For 16 crystals that contain oxygen, the minimum direct gap and effective electron mass were calculated with LDA using CP2K 2026.2, and the results are collected in the following table.

```
crystal     structure  minimum direct gap (eV)  electron mass (mₑ)
Y2ScAlO6          R-3                    4.369               0.847
RbLaSn2O6       I-42m                    1.522               0.318
BiSbO4           Cmmm                    1.605               0.367
VGaO4            Cmmm                    0.366               0.716
Ga2O3            C2/m                    2.267               0.236
ScInO3            R32                    3.099               0.353
LaYAl2O6          R32                    4.580               1.513
InPO3             R3m                    1.353               0.194
ZrTiSn2O6       Fm-3m                    1.663               0.227
PNO        I2_12_12_1                    5.631               0.868
Cd2Sn3O8         C2/m                    1.209               0.204
Si3SnO8          Cmmm                    3.651               0.379
GeO2           P6_222                    3.599               0.403
YAlO3          I4/mcm                    3.583               0.601
Zr2SiGeO8         I-4                    4.221               1.669
GaInO3           C2/m                    1.393               0.184
```

The minimum direct gap and the effective electron mass broadly rise together. Where the minimum direct gap is larger, the effective electron mass is usually larger too. Comparing Ga2O3 with VGaO4 shows a departure from the tendency: Ga2O3 has the larger minimum direct gap (2.267 eV versus 0.366 eV) but the smaller effective electron mass (0.236 mₑ versus 0.716 mₑ). Averaged over the 3 crystals that contain yttrium, the minimum direct gap is 4.177 eV, compared with 2.429 eV for the others.